The following entries cover 11 crystals of space group R-3c. Their maximum zone-centre phonon frequency without LO shift, mean nearest-neighbour distance and minimum optical phonon frequency are calculated values, obtained with PBE in VASP.

```
crystal,"max. phonon at Γ, no LO shift (cm⁻¹)",mean nearest-neighbour distance (Å),min. optical phonon at Γ (cm⁻¹)
WO3,1034.94,1.917,-269.6
AlGaO3,688.70,1.860,-165.6
LuCrO3,704.36,2.006,-127.9
KBiO3,570.77,2.264,51.7
Ba4PdO6,451.75,2.327,53.4
AlF3,685.20,1.822,69.4
In2O3,566.21,2.158,117.1
Ga2O3,642.84,1.955,143.5
Rh2S3,409.26,2.359,157.2
Al2O3,719.53,1.874,286.7
AlH3,1983.84,1.723,308.0
```

On the whole, the mean nearest-neighbour distance is smaller where the maximum zone-centre phonon frequency without LO shift is higher. The tendency does not hold for WO3 and AlF3. With a maximum zone-centre phonon frequency without LO shift of 1034.94 cm⁻¹, WO3 exceeds AlF3 (685.20 cm⁻¹), while its mean nearest-neighbour distance of 1.917 Å is larger than the 1.822 Å of AlF3.

In this table the largest mean nearest-neighbour distance belongs to Rh2S3 (2.359 Å) and the smallest to AlH3 (1.723 Å). In the series Al2O3 1.874 Å, Ga2O3 1.955 Å, In2O3 2.158 Å, only one element changes, moving down a group, and the mean nearest-neighbour distance rises at each step. The phonon frequencies are tabulated with imaginary values shown as negative. A structure with a negative entry is not stable in this form.